Calculated values of defect formation energy and outward shift of the neighbours for 11 gold vacancies follow. All runs used r2SCAN in VASP 6.6.1.

```
crystal    crystal structure                                                      defect  defect formation energy (eV)  mean outward shift of neighbours (Å)
Ga2Au           antifluorite                                Au vacancy, cell of 23 atoms                           0.9                                −0.205
InAgAu3                 P3m1  Au vacancy (next to 2 Ag, 6 Au and 3 In), cell of 29 atoms                           0.7                                −0.158
YAuSn           half-Heusler                                Au vacancy, cell of 23 atoms                           1.8                                −0.115
Au2Bi            cubic Laves                                Au vacancy, cell of 23 atoms                           0.6                                −0.081
Nb3Au                  Pm-3n                                Au vacancy, cell of 31 atoms                           3.6                                −0.072
Au5Sn                    R32        Au vacancy (next to 9 Au and 3 Sn), cell of 23 atoms                           0.1                                −0.067
NaAu2            cubic Laves                                Au vacancy, cell of 23 atoms                           0.4                                −0.057
AuPd3             Cu3Au type                                Au vacancy, cell of 31 atoms                           1.6                                −0.057
Ag2AuSn               P4/mmm                                Au vacancy, cell of 31 atoms                           0.6                                −0.033
Sr2Au2AsP              P-6m2                  Au vacancy (next to 3 P), cell of 23 atoms                           0.9                                 0.020
SrAu2O4               I4_1/a                                Au vacancy, cell of 27 atoms                           4.6                                 0.166
```

Knowing the outward shift of the neighbours of a crystal in this table says little about its defect formation energy. The outward shift of the neighbours ranges from −0.205 Å for the Au vacancy in Ga2Au to 0.166 Å for the Au vacancy in SrAu2O4.